### Computed density, formation energy and lattice parameter a of crystals of space group I-42m that contain tellurium

Here you will find calculated values of the density, formation energy and lattice parameter a for 8 crystals of space group I-42m that contain tellurium. The calculations were done with r2SCAN+SOC in the unnamed code.

| crystal | density (g/cm³) | formation energy (eV/atom) | a (Å) |
|---|---|---|---|
| CdAg2SnTe4 | 5.84 | -0.2624 | 6.459 |
| CdAg2GeTe4 | 5.85 | -0.2036 | 6.363 |
| Mg2GaAgTe4 | 4.74 | -0.6784 | 6.435 |
| Th4AsP3Te4 | 8.27 | -1.3403 | 6.071 |
| Cu2HgPbTe4 | 6.99 | -0.1554 | 6.285 |
| Li2HgPbTe4 | 5.74 | -0.5173 | 6.478 |
| Th4As3PTe4 | 8.56 | -1.3518 | 6.106 |
| CdAg2SiTe4 | 5.69 | -0.2132 | 6.309 |

Li2HgPbTe4 has the largest lattice parameter a in this set, 6.478 Å, while Th4AsP3Te4 has the smallest, 6.071 Å. As a general tendency, the lattice parameter a is smaller where the density is higher.

CdAg2SnTe4 and CdAg2SiTe4 go against this tendency. The density of CdAg2SnTe4 (5.84 g/cm³) is higher than that of CdAg2SiTe4 (5.69 g/cm³), yet its lattice parameter a (6.459 Å) is larger than the lattice parameter a of CdAg2SiTe4 (6.309 Å). Li2HgPbTe4 and Mg2GaAgTe4 also go against the tendency. Of the two, Li2HgPbTe4 has the higher density (5.74 g/cm³ versus 4.74 g/cm³), and still its lattice parameter a is larger, with 6.478 Å for Li2HgPbTe4 against 6.435 Å for Mg2GaAgTe4. The series CdAg2SiTe4 6.309 Å, CdAg2GeTe4 6.363 Å, CdAg2SnTe4 6.459 Å replaces one element by the next heavier member of its group each time. The lattice parameter a increases at each step.